The table lists the calculated substitution energy and maximum gap near the Fermi level of 6 point defects in crystals that contain scandium. All values were obtained with rev-vdW-DF2 in VASP 6.6.1.

| crystal | crystal structure | defect | substitution energy (eV) | max. gap near the Fermi level (eV) |
|---|---|---|---|---|
| ScGeSbTe4 | R3m | Li-doped, cell of 28 atoms | -0.849 | 0.3 |
| Sc2Ge2Te5 | P-3m1 | As-doped, cell of 36 atoms | 0.475 | 0.5 |
| Sc4GeTe7 | P-3m1 | Sb-doped, cell of 36 atoms | 1.073 | 0.2 |
| ScGe2SbTe5 | P3m1 | Hf-doped, cell of 36 atoms | 1.417 | 0.4 |
| Sc2Ge2S5 | P-3m1 | As-doped, cell of 36 atoms | 1.697 | 0.9 |
| ScAlSe3 | P3m1 | Sn-doped, cell of 35 atoms | 2.000 | 1.1 |

The substitution energy is highest for Sn-doped ScAlSe3 (2.000 eV) and lowest for Li-doped ScGeSbTe4 (-0.849 eV). The maximum gaps near the Fermi level and substitution energies in the table are broadly correlated: crystals with a larger maximum gap near the Fermi level mostly show a higher substitution energy. Counter to this tendency, the substitution energy of Li-doped ScGeSbTe4 (-0.849 eV) is lower than that of Sb-doped Sc4GeTe7 (1.073 eV), even though the maximum gap near the Fermi level of Li-doped ScGeSbTe4 is larger (0.3 eV vs 0.2 eV). Defect energies are reported for neutral defects, with atoms exchanged with the pure elements.